**Calculated ionisation energy and band gap of films with (010) faces**

For 13 films with (010) faces, we calculated the ionisation energy and band gap with HSE06@PBE in GPAW, and the results are collected in the table below. The crystal structures used here had previously been relaxed with PBE.

```
crystal,crystal structure,film,ionisation energy (eV),band gap (eV)
NaAlO2(010),Pna2_1,3.5 Å,6.660,4.2
Zn3Be3Se2S4(010),Cm,11.2 Å,6.819,3.9
BaS2(010),C2/c,7.2 Å,4.228,2.2
Al2GaAsP2(010),Imm2,5.9 Å,5.685,1.0
GeSnO4(010),P2_1/c,4.7 Å,9.535,3.5
HfSn3O8(010),Cmmm,10.3 Å,8.509,2.8
Ge2SnTe2Se(010),Cm,6.3 Å,5.125,1.2
NbBiO4(010),P2/c,17.2 Å,7.693,3.9
Zn2CdSe2S(010),Cm,6.1 Å,6.448,2.7
SnS(010),Pnma,4.0 Å,5.501,1.8
SiGeN2O(010),Cc,8.6 Å,7.474,3.6
NaNO2(010),Imm2,5.5 Å,7.656,4.5
AlGaInAs3(010),Imm2,6.2 Å,5.377,0.9
```

Among the crystals listed, the largest band gap is found for NaNO2(010), at 4.5 eV, while AlGaInAs3(010) has the smallest, at 0.9 eV. There is a clear tendency for the band gap to be larger in crystals whose ionisation energy is higher.

Exceptions do occur. HfSn3O8(010) has a higher ionisation energy than NaAlO2(010) (8.509 eV against 6.660 eV), yet its band gap is smaller (2.8 eV against 4.2 eV). Likewise, Al2GaAsP2(010) shows a higher ionisation energy than BaS2(010) (5.685 eV and 4.228 eV, respectively) but a band gap that is smaller (1.0 eV against 2.2 eV). Separating the 6 crystals that contain oxygen from the rest gives mean band gaps of 3.8 eV and 2.0 eV, respectively.